The table below lists the density of states near the Fermi level and net spin moment per atom of 9 films with (0001) faces, which I calculated with r2SCAN in the unnamed code. All structures had been relaxed with PBEsol first, and the calculations here were done on those.

```
crystal,crystal structure,film,DOS within 0.2 eV of the Fermi level (states/eV per atom),net moment per atom (μB)
Fe2O3(0001),R-3c,4.4 Å,0.47,1.20
Mn3Ni3Sn2(0001),–,"8 Å, Ni at the surface",0.54,1.41
GaFe6Sn(0001),–,"8 Å, Ga at the surface",0.77,1.97
Ti3Mn3Sn2(0001),–,"8 Å, Ti at the surface",0.80,0.80
Fe3Sn(0001),P6_3/mmc,8.5 Å,0.81,1.95
Fe6GeSn(0001),–,"8 Å, Ge at the surface",0.86,1.97
Fe6SiSn(0001),–,"8 Å, Si at the surface",0.86,1.95
Mn3Sn(0001),P6_3/mmc,6.4 Å,0.89,2.45
Mn3Fe3Sn2(0001),–,"8 Å, Fe at the surface",0.99,1.99
```

There was a general tendency for a higher density of states near the Fermi level to go with a larger net spin moment per atom. This did not hold for Ti3Mn3Sn2(0001) compared with Mn3Ni3Sn2(0001). With a higher density of states near the Fermi level of 0.80 states/eV per atom against 0.54 states/eV per atom, Ti3Mn3Sn2(0001) still had a smaller net spin moment per atom, 0.80 μB against 1.41 μB. In terms of density of states near the Fermi level, Mn3Fe3Sn2(0001) was at the top with 0.99 states/eV per atom and Fe2O3(0001) at the bottom with 0.47 states/eV per atom.